# Crystals of two elements, calculated density of states near the Fermi level, formation energy, density and mean nearest-neighbour distance

The table lists the density of states near the Fermi level, formation energy, density and mean nearest-neighbour distance of 9 crystals of two elements. All values were calculated with r2SCAN in the unnamed code.

```
crystal	DOS within 0.2 eV of the Fermi level (states/eV per atom)	formation energy (eV/atom)	density (g/cm³)	mean nearest-neighbour distance (Å)
YB6 (Pm-3m)	0.1	-0.4686	3.74	1.824
BP (rock salt)	0.4	0.7210	3.44	2.160
MoN (rock salt)	0.8	-0.0804	9.04	2.162
Al3Rh2 (P-3m1)	0.6	-0.8880	6.24	2.500
Ga3Sn (Cm)	0.2	0.0709	6.17	2.555
GeSn (Imm2)	0.1	0.0742	5.50	2.622
TaPt2 (I4/mmm)	0.4	-0.8111	19.57	2.740
InAu (P4/mmm)	0.3	-0.1481	12.49	2.846
PtPb2 (fluorite)	0.5	-0.2342	13.13	2.925
```

A higher density usually goes with a larger mean nearest-neighbour distance in this table. Not all pairs follow the trend. MoN has a higher density than GeSn (9.04 g/cm³ vs. 5.50 g/cm³). Its mean nearest-neighbour distance is smaller, though: 2.162 Å vs. 2.622 Å. The mean nearest-neighbour distance spans from 1.824 Å for YB6 to 2.925 Å for PtPb2.